Crystals that contain platinum: calculated shear modulus and Debye temperature

The table below collects the shear modulus and Debye temperature of 19 crystals that contain platinum, all of which were calculated at the SevenNet-0 level with SevenNet 0.13.0.

```
crystal             shear modulus (GPa)  elastic Debye temperature (K)
Co2NiPtSi4 (Pm)                    54.6                         377.56
MnFeCoPt (Pmmm)                    63.7                         330.83
Sr2Pt3O8 (R-3m)                    37.7                         302.25
CoNiPt (P4/nmm)                    59.0                         299.66
NiCu2Pt (P3m1)                     53.7                         298.80
Ni2PtRu3 (Pmma)                    54.0                         292.04
MnFe2Ni2Pt3 (Cmmm)                 44.9                         252.32
CoPt3Si4 (P2_1/m)                  35.0                         248.54
TiPt3 (Cu3Au type)                 57.1                         247.58
NiPt3Si4 (P2_1/m)                  32.2                         238.80
CoPdPt6Si8 (Pm)                    32.4                         236.60
YbPdPt4 (Cmmm)                     51.0                         226.65
MgPd2Pt5 (I4/mmm)                  43.5                         221.35
CoCuAuPt (Pmm2)                    35.2                         213.18
MgAuPt4 (P-6)                      34.2                         188.39
Pt2SiGe (P2_1/m)                   12.4                         132.99
PtPb3Te2Se2 (Pm)                   11.8                         127.06
In4Pt (Im-3m)                       8.2                         112.98
PtPb2 (P31m)                        7.9                          89.23
```

Of the crystals in the table, MnFeCoPt has the highest shear modulus, at 63.7 GPa, while PtPb2 has the lowest, at 7.9 GPa. Taken together, the entries show the Debye temperature growing with the shear modulus in most cases, so that a higher shear modulus mostly goes with a higher Debye temperature. A counterexample is provided by TiPt3, whose shear modulus is higher than that of Sr2Pt3O8 (57.1 GPa against 37.7 GPa) while its Debye temperature is lower (247.58 K against 302.25 K).